Calculated distance to the site's neighbours and substitution energy of point defects in crystals that contain selenium

In what follows, 10 point defects in crystals that contain selenium are compared by their distance to the site's neighbours and substitution energy, all calculated with SevenNet-0 in SevenNet.

| crystal | crystal structure | defect | mean distance to neighbours (Å) | substitution energy (eV) |
|---|---|---|---|---|
| CdHgTeSe | P3m1 | In-doped, cell of 36 atoms | 2.79 | -0.025 |
| SnPb4Se5 | R-3m | Sb-doped, cell of 40 atoms | 3.15 | 1.305 |
| ZnInAsSe | R3m | Cd-doped, cell of 28 atoms | 2.71 | 0.037 |
| Pt3Se5S | – | Sb-doped, sheet, cell of 36 atoms | 2.74 | -0.414 |
| Al4SeC2S | I-4 | Sb-doped, cell of 64 atoms | 2.65 | 2.364 |
| SnSe | rock salt | Bi-doped, cell of 32 atoms | 3.00 | 0.296 |
| Al4Te2SeS | – | As-doped, sheet, cell of 32 atoms | 2.47 | 0.963 |
| Sn2SeS | R-3m | Sb-doped, cell of 28 atoms | 3.10 | 0.898 |
| Bi3SbTe3Se3 | – | As-doped, sheet, cell of 20 atoms | 2.86 | 1.016 |
| MgCdSeS | Pmm2 | N-doped, cell of 24 atoms | 2.05 | 2.245 |

Judging from this table, the substitution energy says little about the distance to the site's neighbours. The defects are neutral, and their energies are for atoms exchanged with the pure elements.